## Status of the volume per atom and minimum direct gap calculations for crystals that contain phosphorus

So far I have finished 8 crystals that contain phosphorus. The table shows their volume per atom and minimum direct gap, all calculated with r2SCAN+SOC in the unnamed plane-wave code.

| crystal | volume per atom (Å³) | minimum direct gap (eV) |
|---|---|---|
| B3SbAsP (P3m1) | 14.4 | 1.558 |
| IrGeP (Pmn2_1) | 15.9 | 0.623 |
| Si3P4 (P6_3/m) | 21.5 | 0.199 |
| AlGa3As3P (Pmm2) | 22.1 | 1.384 |
| Al2InAs2P (P3m1) | 23.8 | 1.902 |
| Al3SbAsP (P3m1) | 24.1 | 0.944 |
| BaAgP (P6_3/mmc) | 26.2 | 0.777 |
| AlGa3Sb3P (Pmm2) | 26.6 | 0.342 |

Of the crystals in the table, Al2InAs2P has the largest minimum direct gap (1.902 eV) and Si3P4 the smallest minimum direct gap (0.199 eV). I see no clear relation between minimum direct gap and volume per atom in this table. Averaged over the 4 crystals that contain arsenic, the minimum direct gap is 1.447 eV. For the rest it is 0.485 eV.